# Crystals with the zinc-blende structure, calculated formation energy and lattice parameter a

Listed below are 6 crystals with the zinc-blende structure with their formation energy and lattice parameter a, as computed with MS2 in VASP 6.6.1. Values of the mean atomic mass were not calculated but follow from the composition stated in the formula.

```
crystal  formation energy (eV/atom)  a (Å)  mean atomic mass (u)
HfN                          −1.516  4.867                  96.2
VN                           −0.806  4.422                  32.5
BP                           −0.531  4.521                  20.9
SiGe                          0.047  5.555                  50.4
SiSn                          0.190  6.000                  73.4
BiSb                          0.345  7.014                 165.4
```

The table shows a tendency for the lattice parameter a to rise with the formation energy. VN departs from this tendency: its formation energy is higher than that of HfN (−0.806 eV/atom against −1.516 eV/atom), yet its lattice parameter a is smaller (4.422 Å against 4.867 Å). Of the crystals listed, BiSb has the highest formation energy (0.345 eV/atom) and HfN the lowest (−1.516 eV/atom).